Density of states near the Fermi level, formation energy and mean nearest-neighbour distance of crystals that contain palladium

Table of density of states near the Fermi level, formation energy and mean nearest-neighbour distance for 12 crystals that contain palladium. The calculations were done in Quantum ESPRESSO with LDA.

<table>
<tr><th>crystal</th><th>DOS within 0.2 eV of the Fermi level (states/eV per atom)</th><th>formation energy (eV/atom)</th><th>mean nearest-neighbour distance (Å)</th></tr>
<tr><td>NiPd (P4/mmm)</td><td>1.62</td><td>0.05</td><td>2.5645</td></tr>
<tr><td>NiPdTe2Se2 (P2/m)</td><td>0.48</td><td>-0.29</td><td>2.4714</td></tr>
<tr><td>LiCdPdSn (F-43m)</td><td>0.24</td><td>-0.50</td><td>2.7750</td></tr>
<tr><td>Fe4CoNiPd2 (R3m)</td><td>1.08</td><td>0.13</td><td>2.3769</td></tr>
<tr><td>HfAlPd2 (Heusler)</td><td>0.58</td><td>-0.86</td><td>2.7261</td></tr>
<tr><td>NiPd (R-3m)</td><td>1.58</td><td>0.08</td><td>2.5614</td></tr>
<tr><td>LaPd2As2 (I4/mmm)</td><td>0.31</td><td>-0.93</td><td>2.6521</td></tr>
<tr><td>NiPdSiGe (Pm)</td><td>0.26</td><td>-0.52</td><td>2.3340</td></tr>
<tr><td>HfPd2Si2 (I4/mmm)</td><td>0.49</td><td>-0.77</td><td>2.4387</td></tr>
<tr><td>Al3Pd5 (Cmmm)</td><td>0.34</td><td>-0.87</td><td>2.5600</td></tr>
<tr><td>PdSi (Pnma)</td><td>0.27</td><td>-0.63</td><td>2.4117</td></tr>
<tr><td>Pd2Pt4Ge3 (Amm2)</td><td>0.21</td><td>-0.45</td><td>2.4798</td></tr>
</table>

Formation energy and mean nearest-neighbour distance look unrelated in this set, at least as far as we can tell from the table. Of all crystals in the table, LiCdPdSn has the largest mean nearest-neighbour distance (2.7750 Å) and NiPdSiGe the smallest mean nearest-neighbour distance (2.3340 Å).